Crystals of space group I4/m compared by net spin moment per atom and density of states near the Fermi level

We calculate the net spin moment per atom and density of states near the Fermi level of 10 crystals of space group I4/m. We use r2SCAN and run the calculations in VASP 6.6.1. The table below shows the results. No calculation gives the mean atomic mass. We take it from the formula.

| crystal | net moment per atom (μB) | DOS within 0.2 eV of the Fermi level (states/eV per atom) | mean atomic mass (u) |
|---|---|---|---|
| Hf4CrN5 | 0.30 | 0.3 | 84 |
| TiRuPb2O6 | 0.20 | 0.2 | 66 |
| La2ScRuO6 | 0.10 | 0.1 | 52 |
| La2AlRuO6 | 0.10 | 0.3 | 50 |
| Zr4CrN5 | 0.30 | 0.3 | 49 |
| Sr2ZrRuO6 | 0.20 | 0.3 | 46 |
| Ca2FePbO6 | 0.39 | 0.0 | 44 |
| V4CrN5 | 0.28 | 0.7 | 33 |
| Ti4CrN5 | 0.24 | 0.4 | 31 |
| Ca2LiRuO6 | 0.10 | 0.3 | 28 |

The 5 crystals that contain ruthenium have a mean net spin moment per atom of 0.14 μB. The others have a mean of 0.30 μB. The net spin moment per atom neither rises nor falls in any clear way with the density of states near the Fermi level here.

We cannot tell from these calculations whether all the crystals can be made. Some of them are so far only on paper.